This table gives maximum gap near the Fermi level and maximum shift of a host atom for 6 zirconium interstitials in crystals that contain oxygen, all values calculated with PBEsol in VASP.

| crystal | crystal structure | defect | max. gap near the Fermi level (eV) | max. shift of a host atom (Å) |
|---|---|---|---|---|
| Zr3HfO8 | P-42m | Zr interstitial, cell of 25 atoms | 1.9 | 0.19 |
| ZrHfO4 | P-4m2 | Zr interstitial, −1% biaxial strain in the (001) plane, cell of 25 atoms | 1.9 | 0.20 |
| ZrO2 | P4_2/nmc | Zr interstitial, −1.2% biaxial strain in the (001) plane, cell of 25 atoms | 1.7 | 0.21 |
| ZrHf3O8 | I-42m | Zr interstitial, cell of 25 atoms | 2.0 | 0.22 |
| Zr3TiO8 | I-42m | Zr interstitial, cell of 25 atoms | 2.1 | 0.25 |
| ZrHf2TiO8 | Pm | Zr interstitial, cell of 25 atoms | 2.3 | 0.67 |

- Of the crystals listed, the Zr interstitial in ZrHf2TiO8 has the largest maximum gap near the Fermi level (2.3 eV) and the Zr interstitial in ZrO2 the smallest maximum gap near the Fermi level (1.7 eV).
- The maximum gap near the Fermi level broadly follows the maximum shift of a host atom: crystals whose maximum shift of a host atom is larger mostly have a larger maximum gap near the Fermi level.
- The tendency does not hold for the Zr interstitial in ZrO2 and the Zr interstitial in Zr3HfO8: the maximum shift of a host atom of the Zr interstitial in ZrO2 is larger (0.21 Å against 0.19 Å), while its maximum gap near the Fermi level is smaller (1.7 eV against 1.9 eV).